# Computed longitudinal speed of sound, Poisson's ratio and lattice thermal conductivity at 300 K for crystals that contain beryllium

The longitudinal speed of sound, Poisson's ratio and lattice thermal conductivity at 300 K in this table rest on calculations with PET-OMAD-S in UPET and cover 15 crystals that contain beryllium.

```json
[
  {"crystal": "MgBeCdS3", "structure": "P3m1", "longitudinal speed of sound (km/s)": 5.243, "Poisson's ratio": 0.3577, "lattice thermal conductivity at 300 K (W/(m K))": 6.5},
  {"crystal": "BeCd2Se3", "structure": "P3m1", "longitudinal speed of sound (km/s)": 3.868, "Poisson's ratio": 0.3504, "lattice thermal conductivity at 300 K (W/(m K))": 3.2},
  {"crystal": "K4BeP2", "structure": "R-3m", "longitudinal speed of sound (km/s)": 3.890, "Poisson's ratio": 0.3470, "lattice thermal conductivity at 300 K (W/(m K))": 1.1},
  {"crystal": "BeCdTeSe", "structure": "Pmm2", "longitudinal speed of sound (km/s)": 3.981, "Poisson's ratio": 0.3096, "lattice thermal conductivity at 300 K (W/(m K))": 9.5},
  {"crystal": "MgBe3Se4", "structure": "P-43m", "longitudinal speed of sound (km/s)": 5.322, "Poisson's ratio": 0.2780, "lattice thermal conductivity at 300 K (W/(m K))": 27.3},
  {"crystal": "Be4TeS3", "structure": "P-43m", "longitudinal speed of sound (km/s)": 6.699, "Poisson's ratio": 0.2329, "lattice thermal conductivity at 300 K (W/(m K))": 46.8},
  {"crystal": "BeTe", "structure": "zinc blende", "longitudinal speed of sound (km/s)": 4.620, "Poisson's ratio": 0.2302, "lattice thermal conductivity at 300 K (W/(m K))": 89.3},
  {"crystal": "Be4Te3S", "structure": "P-43m", "longitudinal speed of sound (km/s)": 5.037, "Poisson's ratio": 0.2300, "lattice thermal conductivity at 300 K (W/(m K))": 38.0},
  {"crystal": "Be4Te3Se", "structure": "P-4m2", "longitudinal speed of sound (km/s)": 4.880, "Poisson's ratio": 0.2285, "lattice thermal conductivity at 300 K (W/(m K))": 46.5},
  {"crystal": "BeS", "structure": "zinc blende", "longitudinal speed of sound (km/s)": 8.552, "Poisson's ratio": 0.2244, "lattice thermal conductivity at 300 K (W/(m K))": 203.9},
  {"crystal": "BeO", "structure": "zinc blende", "longitudinal speed of sound (km/s)": 11.491, "Poisson's ratio": 0.2230, "lattice thermal conductivity at 300 K (W/(m K))": 389.5},
  {"crystal": "BeO", "structure": "wurtzite", "longitudinal speed of sound (km/s)": 11.511, "Poisson's ratio": 0.2217, "lattice thermal conductivity at 300 K (W/(m K))": 346.6},
  {"crystal": "BeTe", "structure": "wurtzite", "longitudinal speed of sound (km/s)": 4.696, "Poisson's ratio": 0.2216, "lattice thermal conductivity at 300 K (W/(m K))": 71.2},
  {"crystal": "Be2TeS", "structure": "P-4m2", "longitudinal speed of sound (km/s)": 5.789, "Poisson's ratio": 0.2210, "lattice thermal conductivity at 300 K (W/(m K))": 54.3},
  {"crystal": "LiBeP", "structure": "P4/nmm", "longitudinal speed of sound (km/s)": 7.661, "Poisson's ratio": 0.1911, "lattice thermal conductivity at 300 K (W/(m K))": 10.3}
]
```

The table shows a tendency for the lattice thermal conductivity at 300 K to be lower when the Poisson's ratio is higher. One exception involves BeTe (zinc blende) and LiBeP. The Poisson's ratio of BeTe (zinc blende) (0.2302) exceeds that of LiBeP (0.1911), while its lattice thermal conductivity at 300 K (89.3 W/(m K)) is higher than that of LiBeP (10.3 W/(m K)). Among the crystals that contain cadmium, 3 in number, the Poisson's ratio averages 0.3392. Among the rest it averages 0.2374.